## Values of distance to the site's neighbours and change in volume per atom for point defects in crystals that contain titanium

Below are 11 point defects in crystals that contain titanium. Their distance to the site's neighbours and change in volume per atom come from calculations with SevenNet-l3i5, run in SevenNet.

| crystal | crystal structure | defect | mean distance to neighbours (Å) | change in volume (%) |
|---|---|---|---|---|
| TiAl2 | I4_1/amd | Fe-doped, cell of 24 atoms | 2.7619 | −1.5 |
| TiNbB2 | Amm2 | Mo-doped, cell of 28 atoms | 2.4077 | −0.8 |
| ZrHfTiN3 | P3m1 | V-doped, +3% biaxial strain in the (0001) plane, cell of 24 atoms | 2.1584 | −0.4 |
| Ti3NbSi8 | Cm | Mo-doped, cell of 24 atoms | 2.6572 | −0.4 |
| Ti4CN3 | R-3m | 8.33% O | 2.1990 | 0.3 |
| TiIrO4 | Cmmm | 3.12% N | 2.0049 | 0.4 |
| TiSi2 | Fddd | In-doped, +2.4% biaxial strain in the (001) plane, cell of 36 atoms | 2.8112 | 1.2 |
| Ti2CN | R-3m | F-doped, cell of 28 atoms | 2.2850 | 1.4 |
| Ti3Nb2N5 | C2/m | S-doped, cell of 30 atoms | 2.3706 | 2.8 |
| SrTiO3 | cubic perovskite | Zr-doped, cell of 35 atoms | 2.0816 | 2.9 |
| TiO2 | P6_222 | 16.7% Br | 2.5303 | 16.8 |

In-doped TiSi2 has the largest distance to the site's neighbours in the table, 2.8112 Å. At the other end, TiIrO4 with 3.12% N has the smallest distance to the site's neighbours, 2.0049 Å. We find no clear trend connecting distance to the site's neighbours and change in volume per atom for these crystals.